For 7 crystals with the bcc structure, I calculated the Young's modulus, elastic constant C12 and elastic constant C11 with WC as implemented in GPAW. The results are collected in the following table.

| crystal | Young's modulus (GPa) | C12 (GPa) | C11 (GPa) |
|---|---|---|---|
| Na | 7.4 | 7.07 | 8 |
| Ba | 15.8 | 7.59 | 13 |
| Li | 11.7 | 12.87 | 14 |
| Nb | 78.9 | 142.03 | 261 |
| Ta | 188.5 | 168.65 | 286 |
| Mo | 325.2 | 171.23 | 486 |
| W | 401.9 | 211.31 | 542 |

Of the crystals in the table, W has the highest elastic constant C11 (542 GPa) and Na the lowest (8 GPa). Without a single exception, the crystals stand in the same order whether ranked by elastic constant C12 or by elastic constant C11.